### Crystals of space group I4/mmm that contain phosphorus: calculated minimum optical phonon frequency, elastic constant C11, elastic constant C44 and elastic constant C13

I ran PET-OMAD-S calculations in UPET for 9 crystals of space group I4/mmm that contain phosphorus, and the table gives the minimum optical phonon frequency, elastic constant C11, elastic constant C44 and elastic constant C13 that came out of them.

```
crystal    min. optical phonon at Γ (cm⁻¹)  C11 (GPa)  C44 (GPa)  C13 (GPa)
Ca2ZnP2                               69.9       82.9       3.94      11.01
SrRh2P2                               93.4      181.5      20.99      49.50
BaZn2P2                               77.5      127.7      28.95      33.29
BaCaPd4P4                             70.8      175.2      36.23      64.02
SrRu2P2                              100.5      239.1      40.61      48.55
BaRh2P2                               87.3      169.3      41.57      48.02
CaRh2P2                              110.3      225.4      81.12      96.21
CaNi2P2                              127.0      237.0      89.11      76.72
YRu2P2                               127.0      301.5     103.72      95.12
```

Crystals with a higher elastic constant C44 mostly have a higher minimum optical phonon frequency as well. Compare BaCaPd4P4 with SrRh2P2. Although BaCaPd4P4 has the higher elastic constant C44, 36.23 GPa against 20.99 GPa, its minimum optical phonon frequency of 70.8 cm⁻¹ is lower than that of SrRh2P2, 93.4 cm⁻¹. Going down a group does not change the elastic constant C44 in one direction here: CaRh2P2 81.12 GPa, SrRh2P2 20.99 GPa, BaRh2P2 41.57 GPa.